### Crystals that contain lithium: band gap, density and volume per atom

Here we look at 18 crystals that contain lithium. Their band gap, density and volume per atom were calculated with r2SCAN+D4, using VASP 6.6.1, and are given in the table.

```json
[
  {"crystal": "LiAl2AgO4", "structure": "P-6m2", "band gap (eV)": 2.50, "density (g/cm³)": 4.7, "volume per atom (Å³)": 10.262},
  {"crystal": "LiAg", "structure": "R-3m", "band gap (eV)": 0.00, "density (g/cm³)": 6.0, "volume per atom (Å³)": 15.931},
  {"crystal": "Li2H2SO5", "structure": "P2_1", "band gap (eV)": 6.62, "density (g/cm³)": 2.1, "volume per atom (Å³)": 9.902},
  {"crystal": "Li3Ag", "structure": "Cu3Au type", "band gap (eV)": 0.00, "density (g/cm³)": 3.2, "volume per atom (Å³)": 16.603},
  {"crystal": "LiF", "structure": "rock salt", "band gap (eV)": 10.69, "density (g/cm³)": 2.8, "volume per atom (Å³)": 7.824},
  {"crystal": "BaLiLaTeO6", "structure": "F-43m", "band gap (eV)": 4.04, "density (g/cm³)": 6.7, "volume per atom (Å³)": 12.652},
  {"crystal": "Li2AgSb", "structure": "F-43m", "band gap (eV)": 0.79, "density (g/cm³)": 5.7, "volume per atom (Å³)": 17.750},
  {"crystal": "LiMg2Ag", "structure": "Heusler", "band gap (eV)": 0.00, "density (g/cm³)": 3.8, "volume per atom (Å³)": 18.019},
  {"crystal": "Li2CuSb", "structure": "F-43m", "band gap (eV)": 0.82, "density (g/cm³)": 5.4, "volume per atom (Å³)": 15.401},
  {"crystal": "Li3Au", "structure": "Fm-3m", "band gap (eV)": 0.00, "density (g/cm³)": 6.0, "volume per atom (Å³)": 14.973},
  {"crystal": "LiAg", "structure": "CsCl type", "band gap (eV)": 0.00, "density (g/cm³)": 6.2, "volume per atom (Å³)": 15.305},
  {"crystal": "LiHO", "structure": "P4/nmm", "band gap (eV)": 5.01, "density (g/cm³)": 1.6, "volume per atom (Å³)": 8.395},
  {"crystal": "Li6BrClO2", "structure": "P4/mmm", "band gap (eV)": 5.30, "density (g/cm³)": 2.7, "volume per atom (Å³)": 11.694},
  {"crystal": "LiAg3", "structure": "Cu3Au type", "band gap (eV)": 0.00, "density (g/cm³)": 8.4, "volume per atom (Å³)": 16.300},
  {"crystal": "Li2AuSb", "structure": "F-43m", "band gap (eV)": 0.00, "density (g/cm³)": 8.0, "volume per atom (Å³)": 17.307},
  {"crystal": "Li2Se", "structure": "antifluorite", "band gap (eV)": 3.45, "density (g/cm³)": 2.9, "volume per atom (Å³)": 17.644},
  {"crystal": "LiAg", "structure": "P4/mmm", "band gap (eV)": 0.00, "density (g/cm³)": 6.2, "volume per atom (Å³)": 15.275},
  {"crystal": "LiGd", "structure": "CsCl type", "band gap (eV)": 0.00, "density (g/cm³)": 5.2, "volume per atom (Å³)": 26.434}
]
```

Most of the time, the crystals whose volume per atom is larger are the ones whose band gap is smaller. One case that goes against this is Li2Se compared with Li3Au. With a volume per atom of 17.644 Å³ against 14.973 Å³, Li2Se has the larger volume per atom, but its band gap of 3.45 eV is larger than the 0.00 eV of Li3Au.

The series Li2CuSb 15.401 Å³, Li2AgSb 17.750 Å³, Li2AuSb 17.307 Å³ swaps one element for the next one down its group, and the volume per atom goes up at some steps and down at others. We split the table into the 5 crystals that contain oxygen and the others. The mean volume per atom is 10.581 Å³ for the first group and 16.520 Å³ for the second. Looking at the volume per atom, the two ends are LiGd (26.434 Å³) and LiF (7.824 Å³).